**Crystals of space group P-4m2 that contain sulfur: lattice parameter a and elastic constant C13**

The table lists lattice parameter a and elastic constant C13 for 17 crystals of space group P-4m2 that contain sulfur. All values were calculated with PET-OMAD-S in UPET.

| crystal | a (Å) | C13 (GPa) |
|---|---|---|
| Pt2PbTeS2 | 3.5353 | 42.9 |
| ZnBeS2 | 3.5859 | 64.7 |
| BeHgS2 | 3.6843 | 62.7 |
| Zn2SeS | 3.8859 | 56.4 |
| CuInS2 | 3.9104 | 62.8 |
| CdZnS2 | 3.9306 | 58.3 |
| ZnCd3S4 | 4.0184 | 56.5 |
| ZnCd2HgS4 | 4.0236 | 56.0 |
| Zn2TeS | 4.0451 | 44.8 |
| Zn6Te3SeS2 | 4.0785 | 45.4 |
| MgHgS2 | 4.1056 | 50.9 |
| CdHgS2 | 4.1436 | 53.8 |
| Hg2SeS | 4.2415 | 48.2 |
| Hg4Se3S | 4.2895 | 47.0 |
| Cd2TeS | 4.3508 | 41.0 |
| In3CuSb2S2 | 4.3544 | 43.4 |
| CsKMgS2 | 4.6436 | 18.9 |

The highest elastic constant C13 belongs to ZnBeS2 (64.7 GPa), and the lowest elastic constant C13 to CsKMgS2 (18.9 GPa). Where the elastic constant C13 is higher, the lattice parameter a is mostly smaller. One exception is ZnCd2HgS4. Its elastic constant C13 is higher than that of Pt2PbTeS2, 56.0 GPa against 42.9 GPa. Yet its lattice parameter a is larger, 4.0236 Å against 3.5353 Å. Pt2PbTeS2 and In3CuSb2S2 match in elastic constant C13 (42.9 GPa, 43.4 GPa) but not in lattice parameter a (3.5353 Å, 4.3544 Å).